### Calculated density of states near the Fermi level and defect formation energy for point defects in crystals that contain carbon

For 14 point defects in crystals that contain carbon we computed the density of states near the Fermi level and defect formation energy with PBE in VASP 6.6.1, and the results are collected in the table.

| crystal | crystal structure | defect | DOS within 0.4 eV of the Fermi level (states/eV per atom) | defect formation energy (eV) |
|---|---|---|---|---|
| NbMoCN | P3m1 | Mo-on-Nb antisite, cell of 36 atoms | 0.351 | 1.01 |
| HfTiC2 | R-3m | C vacancy, cell of 27 atoms | 0.207 | 0.94 |
| MgHfOs2C4 | P4mm | Hf-on-Mg antisite, cell of 32 atoms | 0.396 | −3.00 |
| Zr3Ti2C5 | C2/m | C vacancy (site 1 of 3), cell of 29 atoms | 0.223 | 0.53 |
| Ta3NbC4 | Cmmm | C vacancy (next to 1 Nb and 5 Ta), cell of 31 atoms | 0.334 | 0.43 |
| ZrHfC2 | P4/mmm | C vacancy (next to 2 Hf and 4 Zr), cell of 31 atoms | 0.206 | 1.18 |
| Ti4CN3 | R-3m | C vacancy, cell of 31 atoms | 0.400 | 1.04 |
| TaWCN | Pmm2 | Ta vacancy, cell of 31 atoms | 0.211 | 5.40 |
| TaC | P3m1 | Ta interstitial, cell of 31 atoms | 0.382 | 1.43 |
| Nb2C | CdI2 type | C vacancy, cell of 26 atoms | 0.600 | 2.74 |
| ZrHf2CN2 | Imm2 | N-on-C antisite, cell of 30 atoms | 0.264 | −1.28 |
| Si3C | Fmm2 | C vacancy, cell of 31 atoms | 0.138 | 0.63 |
| WSiC2 | P6_3mc | W interstitial, cell of 33 atoms | 0.387 | 4.75 |
| W2SiC | P6_3/mmc | C interstitial, cell of 33 atoms | 0.502 | 0.75 |

In the density of states near the Fermi level column the two ends are the C vacancy in Nb2C and the C vacancy in Si3C: the C vacancy in Nb2C has the highest density of states near the Fermi level with 0.600 states/eV per atom, and the C vacancy in Si3C the lowest density of states near the Fermi level with 0.138 states/eV per atom. We looked for a trend between the defect formation energy and the density of states near the Fermi level here and found none worth stating. Of the crystals in the table, 3 contain niobium. Their mean density of states near the Fermi level is 0.428 states/eV per atom, while the others have a mean of 0.301 states/eV per atom.

All defects here carry no charge. Their energies are given for atoms exchanged with the pure elements.